Table of crystals that contain lead with Young's modulus, bulk modulus and mean nearest-neighbour distance

Here are 9 crystals that contain lead with their Young's modulus, bulk modulus and mean nearest-neighbour distance. These values come from CHGNet 0.3.0 calculations run in the chgnet package.

```
crystal	structure	Young's modulus (GPa)	bulk modulus (GPa)	mean nearest-neighbour distance (Å)
Hf2SiPbO8	P2	202.59	203.94	1.925
HfPbO3	cubic perovskite	160.89	169.68	2.249
PbSbNO2	P4/mmm	160.06	162.82	2.220
TiRu2PbO6	R3	65.52	141.67	2.056
SrMgMoPbO6	I-4	95.71	108.19	2.102
Ba2PbO4	I4/mmm	85.24	85.47	2.303
Ca3PbO	Pm-3m	51.83	63.10	2.649
LaPb3	Cu3Au type	30.18	44.68	3.522
Mg2Pb	antifluorite	2.50	30.30	3.007
```

Looking down the columns, crystals with a higher bulk modulus usually also show a higher Young's modulus. Compare TiRu2PbO6 with SrMgMoPbO6. Although TiRu2PbO6 has the higher bulk modulus, 141.67 GPa against 108.19 GPa, its Young's modulus of 65.52 GPa is lower than that of SrMgMoPbO6, 95.71 GPa. In this set, Hf2SiPbO8 has the highest bulk modulus, 203.94 GPa, and Mg2Pb the lowest, 30.30 GPa.

Whether every one of these crystals can be made is a separate question that these calculations do not answer. Some exist only on paper.